## Table of density of states near the Fermi level, formation energy and lattice parameter a for crystals of space group P2_1 that contain germanium

Calculations with PBE in GPAW 26.7.0 gave the density of states near the Fermi level, formation energy and lattice parameter a of the 10 crystals of space group P2_1 that contain germanium shown below.

```json
[
  {"crystal": "CoNiSiGe", "DOS within 0.2 eV of the Fermi level (states/eV per atom)": 0.472, "formation energy (eV/atom)": -0.3182, "a (Å)": 4.565},
  {"crystal": "MnPtSiGe", "DOS within 0.2 eV of the Fermi level (states/eV per atom)": 0.469, "formation energy (eV/atom)": -0.2633, "a (Å)": 4.712},
  {"crystal": "Fe2SiGe", "DOS within 0.2 eV of the Fermi level (states/eV per atom)": 0.843, "formation energy (eV/atom)": -0.2610, "a (Å)": 4.577},
  {"crystal": "Ni2SiGe", "DOS within 0.2 eV of the Fermi level (states/eV per atom)": 0.389, "formation energy (eV/atom)": -0.2602, "a (Å)": 4.655},
  {"crystal": "PdIrGe2", "DOS within 0.2 eV of the Fermi level (states/eV per atom)": 0.571, "formation energy (eV/atom)": -0.2322, "a (Å)": 4.956},
  {"crystal": "CoPdGe2", "DOS within 0.2 eV of the Fermi level (states/eV per atom)": 0.507, "formation energy (eV/atom)": -0.1975, "a (Å)": 4.843},
  {"crystal": "MnMoGe2", "DOS within 0.2 eV of the Fermi level (states/eV per atom)": 0.590, "formation energy (eV/atom)": -0.1055, "a (Å)": 4.928},
  {"crystal": "PdWGe2", "DOS within 0.2 eV of the Fermi level (states/eV per atom)": 0.330, "formation energy (eV/atom)": -0.0777, "a (Å)": 5.008},
  {"crystal": "FeMoGe2", "DOS within 0.2 eV of the Fermi level (states/eV per atom)": 0.769, "formation energy (eV/atom)": -0.0675, "a (Å)": 4.891},
  {"crystal": "Re2SiGe", "DOS within 0.2 eV of the Fermi level (states/eV per atom)": 0.714, "formation energy (eV/atom)": -0.0508, "a (Å)": 4.863}
]
```

The lattice parameter a and the formation energy broadly increase together across the table. Compare PdIrGe2 and Re2SiGe. The lattice parameter a is larger for PdIrGe2 (4.956 Å) than for Re2SiGe (4.863 Å), while the formation energy is lower for PdIrGe2 (-0.2322 eV/atom) than for Re2SiGe (-0.0508 eV/atom).